We calculate the volume per atom and band gap of 7 crystals of space group Fm-3m that contain oxygen with r2SCAN, running VASP, and collect the results in this table. The mean atomic mass column needs only the formula of each crystal, not a calculation.

```
crystal    volume per atom (Å³)  band gap (eV)  mean atomic mass (u)
Sr2TiGeO6                11.493            3.2                  39.2
Sr2SbPO6                 12.331            2.3                  42.4
Ba2InOsO6                14.050            1.0                  67.6
Ba2GaOsO6                12.877            0.8                  63.1
Ba2AlOsO6                12.421            0.6                  58.8
Sr2RuBiO6                14.735            0.4                  58.1
CaV2O6                   11.296            0.2                  26.4
```

In most cases, a crystal whose volume per atom is larger also has a higher mean atomic mass. The tendency does not hold for Sr2RuBiO6 and Ba2GaOsO6. Although Sr2RuBiO6 has a larger volume per atom (14.735 Å³, against 12.877 Å³ for Ba2GaOsO6), its mean atomic mass of 58.1 u is lower than the 63.1 u of Ba2GaOsO6.

The volume per atom climbs at each step of the series Ba2AlOsO6 12.421 Å³, Ba2GaOsO6 12.877 Å³, Ba2InOsO6 14.050 Å³, in which one element descends its group. Sr2RuBiO6 has the largest volume per atom in the table, at 14.735 Å³, and CaV2O6 has the smallest, at 11.296 Å³.